Films that contain cobalt: mean nearest-neighbour distance, net spin moment per atom and work function

In this experiment the mean nearest-neighbour distance, net spin moment per atom and work function of 13 films that contain cobalt were computed with LDA, and Quantum ESPRESSO 7.5 was used for all runs. The table collects the results.

```
crystal          crystal structure                     film  mean nearest-neighbour distance (Å)  net moment per atom (μB)  work function (eV)
Fe2CoCu(110)                  Pmmm                    6.0 Å                                 2.39                     1.641               5.338
CoNi2CuPt2(001)                  –  12 Å, Co at the surface                                 2.48                     0.548               5.642
Co2Pd(11-20)             CdI2 type                    5.1 Å                                 2.35                     1.304               4.857
CoNi2Pd3(100)                 C2/m                    6.4 Å                                 2.49                     0.741               5.411
CrCoAs(100)                 P4/nmm                    7.0 Å                                 2.34                     0.665               4.835
MnCo2Si(110)               Heusler                    3.9 Å                                 2.32                     1.069               4.992
TiMnCo2(110)               Heusler                    4.0 Å                                 2.30                     0.861               4.574
CoIrRu(11-20)                 P3m1                    5.3 Å                                 2.39                     0.438               5.049
Fe2Co(010)                    Cmmm                    5.9 Å                                 2.37                     2.290               5.238
MnCoSi(010)                   Pnma                    5.3 Å                                 2.27                     1.176               5.002
Co4Cu(001)                    Immm                   18.2 Å                                 2.38                     1.278               4.871
VAlFeCo(110)                 F-43m                    4.0 Å                                 2.24                     0.000               4.867
Fe3CoNiPd(010)                Amm2                    3.6 Å                                 2.37                     1.911               5.008
```

Crystals with a larger mean nearest-neighbour distance tend to have a larger work function as well. Co2Pd(11-20) and MnCoSi(010) go against this tendency: Co2Pd(11-20) has the larger mean nearest-neighbour distance (2.35 Å against 2.27 Å), yet its work function is smaller, 4.857 eV against 5.002 eV.